**Crystals of space group P-3m1 compared by volume per atom and band gap**

This table gathers the volume per atom and band gap of 15 crystals of space group P-3m1, all computed at the r2SCAN+D3(BJ) level with VASP.

<table>
<tr><th>crystal</th><th>volume per atom (Å³)</th><th>band gap (eV)</th></tr>
<tr><td>Pt2TeSe3</td><td>21.58</td><td>0.0</td></tr>
<tr><td>Pt2TeS3</td><td>20.81</td><td>0.2</td></tr>
<tr><td>NbSeS</td><td>20.81</td><td>0.0</td></tr>
<tr><td>Al7InAs8</td><td>18.44</td><td>0.0</td></tr>
<tr><td>Sb4SeS</td><td>27.19</td><td>0.0</td></tr>
<tr><td>Pt2SeS3</td><td>19.25</td><td>0.5</td></tr>
<tr><td>Ga2NiS4</td><td>19.31</td><td>1.1</td></tr>
<tr><td>BTe</td><td>21.05</td><td>1.8</td></tr>
<tr><td>As4SeS</td><td>21.55</td><td>0.0</td></tr>
<tr><td>Hf2TeSe3</td><td>26.31</td><td>0.0</td></tr>
<tr><td>Cs2RbI3</td><td>45.93</td><td>4.4</td></tr>
<tr><td>Bi2Se</td><td>30.88</td><td>0.0</td></tr>
<tr><td>HfWS4</td><td>19.83</td><td>0.0</td></tr>
<tr><td>WSnS4</td><td>20.11</td><td>0.0</td></tr>
<tr><td>AlB2P3</td><td>15.96</td><td>0.0</td></tr>
</table>

The largest volume per atom in the table belongs to Cs2RbI3 (45.93 Å³), the smallest to AlB2P3 (15.96 Å³). Knowing the band gap of one of these crystals says little about its volume per atom.